Here we look at 14 crystals that contain nickel. Their degree of spin polarisation near the Fermi level and net spin moment per atom, given in the table, come from calculations with rev-vdW-DF2 carried out in VASP. The calculations were done on structures relaxed beforehand with a separate method, PBEsol.

| crystal | structure | degree of spin polarisation (%) | net moment per atom (μB) |
|---|---|---|---|
| NiAg | R-3m | 47 | 0.13 |
| AlCoNiCu | P4mm | 53 | 0.40 |
| NiMoSi | half-Heusler | 16 | 0.42 |
| NiPt | P4/mmm | 38 | 0.49 |
| Mn3Ni3AsP2 | P-6 | 63 | 0.75 |
| Mn3NiN | P4/mmm | 53 | 0.92 |
| MnGaNi2 | Heusler | 31 | 0.98 |
| MnCoNiPt | Pmmm | 34 | 1.09 |
| Fe2Ni3Pt3 | Pmmm | 53 | 1.16 |
| FeCoNiPt | Pmmm | 39 | 1.37 |
| Fe2Co3Ni3 | Pmmm | 52 | 1.48 |
| FeCoNi | P3m1 | 58 | 1.53 |
| Fe3CoNiPd | Amm2 | 51 | 1.72 |
| MnFeNiPt | P4mm | 35 | 1.81 |

In this set of crystals, knowing the degree of spin polarisation near the Fermi level tells us little about the net spin moment per atom.